In this table, 9 silicon vacancies in crystals that contain silicon appear with their density of states near the Fermi level and outward shift of the neighbours. None of the numbers were measured. All were calculated with PBE in VASP 6.6.1.

```
crystal     crystal structure                                                                             defect  DOS within 0.4 eV of the Fermi level (states/eV per atom)  mean outward shift of neighbours (Å)
NbWSi4                   C2/m                          Si vacancy (next to 2 Nb, 5 Si and 3 W), cell of 35 atoms                                                       0.36                                 -0.02
HfSi                     Pnma                                                       Si vacancy, cell of 31 atoms                                                       0.41                                 -0.03
WSiGe                    I4mm                                                       Si vacancy, cell of 26 atoms                                                       0.36                                 -0.01
NiSi2                fluorite                                                       Si vacancy, cell of 23 atoms                                                       0.30                                  0.05
Si4GeSn2C5                 Pm                                         Si vacancy (site 4 of 4), cell of 23 atoms                                                       0.22                                  0.28
PdPt2IrSi4                 Pm  Si vacancy (site 3 of 4), +2% biaxial strain in the (001) plane, cell of 31 atoms                                                       0.30                                  0.00
TaW3Si8                  Pmmm                          Si vacancy (next to 5 Si, 1 Ta and 4 W), cell of 23 atoms                                                       0.32                                  0.00
Pd2Si                   P-62m                                         Si vacancy (site 1 of 2), cell of 26 atoms                                                       0.34                                  0.06
Si4GeC3                    Cm                                         Si vacancy (site 1 of 4), cell of 31 atoms                                                       0.10                                  0.02
```

Across the table, a smaller outward shift of the neighbours is mostly found in crystals whose density of states near the Fermi level is higher. For the Si vacancy in Pd2Si and the Si vacancy in PdPt2IrSi4 the tendency is reversed: density of states near the Fermi level 0.34 states/eV per atom against 0.30 states/eV per atom, outward shift of the neighbours 0.06 Å against 0.00 Å, so the Si vacancy in Pd2Si has the higher density of states near the Fermi level but the larger outward shift of the neighbours.

At the top end of the density of states near the Fermi level range stands the Si vacancy in HfSi with 0.41 states/eV per atom. The bottom end is the Si vacancy in Si4GeC3 with 0.10 states/eV per atom. The 3 crystals that contain germanium have a mean density of states near the Fermi level of 0.23 states/eV per atom. For the others, the mean is 0.34 states/eV per atom.